**Crystals that contain aluminium, calculated band gaps**

The table lists the band gaps of 18 crystals that contain aluminium, calculated with r2SCAN+D3(BJ) in the unnamed code. The geometries used here had been relaxed with r2SCAN. No calculation is involved in the mean atomic mass, which is determined by the formula. Whether every crystal listed here can be synthesized is not shown by calculations of this kind. Some are known only as hypothetical structures.

```
crystal             mean atomic mass (u)  band gap (eV)
AlIn3AsP3 (Cm)                      67.4            1.4
LaYAl2O6 (Imm2)                     37.8            4.7
ScAlO3 (Cm)                         24.0            3.6
AlCu (C2/m)                         45.3            0.0
Al4Ga2As3P2N (Cm)                   45.7            0.4
Al2Ga2GeO8 (C2/m)                   30.3            3.8
NbAlO4 (Pbcn)                       30.6            3.2
Mg3Al2SnO8 (Cm)                     26.7            3.7
AlIn6As7 (Cm)                       88.6            0.4
Al6As3P2N (Cm)                      38.6            0.7
Al5Sb2P3 (R3m)                      47.1            0.5
Sc3AlGa2N6 (Cm)                     32.1            2.6
Zn3Al2SnO8 (Cm)                     35.5            2.3
Nb3AlC2 (P6_3/mmc)                  55.0            0.0
Al2GaInO6 (Cm)                      33.5            3.2
LuYAl2O6 (Imm2)                     41.4            5.1
ScAl3O6 (R-3)                       22.2            5.6
Al3InO6 (R-3)                       29.2            4.6
```

In most cases, a larger band gap goes with a lower mean atomic mass. The tendency does not hold for LuYAl2O6 and NbAlO4. The band gap of LuYAl2O6 is larger, 5.1 eV against 3.2 eV, but its mean atomic mass, 41.4 u, is higher than that of NbAlO4, 30.6 u. The 10 crystals that contain oxygen have a mean band gap of 4.0 eV, the others one of 0.8 eV.